The table lists the maximum shift of a host atom, defect formation energy, outward shift of the neighbours and density of states near the Fermi level of 12 point defects in crystals that contain niobium, calculated with PBE in the unnamed plane-wave code.

| crystal | crystal structure | defect | max. shift of a host atom (Å) | defect formation energy (eV) | mean outward shift of neighbours (Å) | DOS within 0.4 eV of the Fermi level (states/eV per atom) |
|---|---|---|---|---|---|---|
| BaSrNb2O6 | P4/mmm | O vacancy (4-fold site), cell of 29 atoms | 0.1 | 6.20 | −0.01 | 0.33 |
| Ta2NbN3 | P-6 | Ta vacancy (3-fold site), cell of 35 atoms | 0.0 | 4.49 | 0.04 | 0.22 |
| TaNb3AsP3 | Cm | P-on-Nb antisite (site 1 of 3), cell of 24 atoms | 0.1 | 3.93 | 0.00 | 0.39 |
| TaNb2VC3 | R3m | Nb vacancy (3-fold site), cell of 27 atoms | 0.1 | 3.89 | 0.00 | 0.48 |
| Nb2AsP | Imm2 | Nb vacancy (next to 4 As and 2 P), +2% biaxial strain in the (001) plane, cell of 35 atoms | 0.1 | 3.78 | −0.04 | 0.45 |
| TiNb3N4 | P-6m2 | N vacancy (next to 3 Nb and 3 Ti), cell of 31 atoms | 0.1 | 3.70 | 0.05 | 0.35 |
| Ta2Nb3N5 | P-6m2 | Nb vacancy (site 1 of 2), cell of 39 atoms | 0.2 | 3.56 | 0.08 | 0.24 |
| NbN | WC type | Nb vacancy, cell of 53 atoms | 0.1 | 3.37 | 0.11 | 0.19 |
| Nb3WSi8 | Immm | Si vacancy (site 1 of 3), cell of 35 atoms | 0.1 | 3.01 | 0.03 | 0.37 |
| NbReSi | P-62m | Si vacancy (6-fold site), cell of 26 atoms | 0.1 | 1.45 | −0.09 | 0.41 |
| Hf2Nb3WN6 | P3m1 | Nb vacancy (site 2 of 3), cell of 47 atoms | 0.1 | 1.13 | 0.06 | 0.36 |
| TiTa2NbC4 | R3m | C vacancy (next to 6 Ta), cell of 31 atoms | 0.0 | 0.50 | 0.03 | 0.33 |

Of all entries, the Nb vacancy in TaNb2VC3 shows the highest density of states near the Fermi level (0.48 states/eV per atom) and the Nb vacancy in NbN the lowest density of states near the Fermi level (0.19 states/eV per atom). Where the outward shift of the neighbours is larger, the density of states near the Fermi level is usually lower. One case against the trend: for the Si vacancy in Nb3WSi8 the outward shift of the neighbours is 0.03 Å and the density of states near the Fermi level is 0.37 states/eV per atom, for the O vacancy in BaSrNb2O6 the outward shift of the neighbours is −0.01 Å and the density of states near the Fermi level is 0.33 states/eV per atom. The larger outward shift of the neighbours here comes with the higher density of states near the Fermi level. The mean density of states near the Fermi level is 0.27 states/eV per atom among the 5 crystals that contain nitrogen and 0.39 states/eV per atom among the others.

Conventions: neutral defects, energies relative to the pure elements for exchanged atoms.